Calculations with r2SCAN in VASP 6.6.1 gave the effective electron mass and volume per atom shown here. The table contains 10 crystals of space group Cm. No calculation was needed for the mean atomic mass. The formula determines it.

| crystal | electron mass (mₑ) | volume per atom (Å³) | mean atomic mass (u) |
|---|---|---|---|
| CdHg3Pb2Te4Se2 | 0.24 | 33.85 | 149.74 |
| AlIn6As7 | 0.03 | 27.59 | 88.60 |
| AlInAsP | 0.15 | 24.17 | 61.92 |
| Mg3CdSe2S2 | 0.24 | 25.03 | 50.92 |
| TiCu4GeS6 | 0.65 | 18.39 | 47.25 |
| Mg2Zn5CdO8 | 0.24 | 12.37 | 38.49 |
| Mg5Se2S3 | 0.25 | 23.95 | 37.56 |
| Sc4HfSi2GeO14 | 2.36 | 12.52 | 32.32 |
| Ti3N2O3 | 0.95 | 11.44 | 27.45 |
| MgZnSiO4 | 0.40 | 11.12 | 25.97 |

A larger effective electron mass tends to go with a lower mean atomic mass. The rule does not hold for every pair. CdHg3Pb2Te4Se2 and AlInAsP go against this tendency. CdHg3Pb2Te4Se2 has the larger effective electron mass of the two (0.24 mₑ against 0.15 mₑ). Yet its mean atomic mass is higher (149.74 u against 61.92 u). The effective electron mass ranges from 0.03 mₑ for AlIn6As7 to 2.36 mₑ for Sc4HfSi2GeO14. For the 4 crystals that contain oxygen, the effective electron mass averages 0.99 mₑ. For all others it averages 0.26 mₑ.